### Crystals that contain arsenic: density, estimated Vickers hardness and Debye temperature from calculations

For 7 crystals that contain arsenic we calculated the density, estimated Vickers hardness and Debye temperature with SevenNet-l3i5 in SevenNet, and the table collects the results. We didn't compute the mean atomic mass. It is set by the formula of each crystal.

```
crystal,mean atomic mass (u),density (g/cm³),estimated Vickers hardness (GPa),elastic Debye temperature (K)
AlB2As3 (Imm2),45.6,4.685,6.6,399.7
B6Sb3As2P (P31m),50.9,5.527,10.3,469.6
Ga4SbAsP2 (I-4),67.2,4.750,5.0,305.0
In4AsP3 (P-43m),78.4,4.784,4.7,280.9
AlIn3As3P (Amm2),78.4,4.771,4.1,264.5
Ga4In4SbAs6P (Pm),83.8,5.136,3.7,242.0
Ga2SbAs (P-4m2),84.0,5.245,3.5,234.9
```

Every crystal holds the same place in the ranking by estimated Vickers hardness as in the ranking by Debye temperature. The Debye temperature spans from 234.9 K for Ga2SbAs up to 469.6 K for B6Sb3As2P.